## Computed values: work function and mean nearest-neighbour distance of films that contain sulfur

Below you will find 8 films that contain sulfur. Their work function and mean nearest-neighbour distance were calculated with PBEsol, and GPAW was the program used.

| crystal | crystal structure | film | work function (eV) | mean nearest-neighbour distance (Å) |
|---|---|---|---|---|
| Rb3AuHg2S3(100) | – | 10 Å, Hg at the surface | 3.86 | 2.7931 |
| CdS(110) | rock salt | 17.2 Å | 5.04 | 2.6311 |
| Re2Te3S(001) | – | 13 Å, S at the surface | 4.97 | 2.5033 |
| NbS(11-20) | WC type | 4.9 Å | 3.97 | 2.4692 |
| ReTeS(001) | F-43m | 5.0 Å | 4.81 | 2.4402 |
| AuS(10-10) | – | 10 Å, S at the surface | 5.65 | 2.3652 |
| NaCrS2(11-20) | P-3m1 | 5.3 Å | 4.07 | 2.3572 |
| CoSbS(010) | Pmn2_1 | 9.6 Å | 4.31 | 2.2697 |

A first guess might be that work function and mean nearest-neighbour distance go together, but in this table they show no clear relation.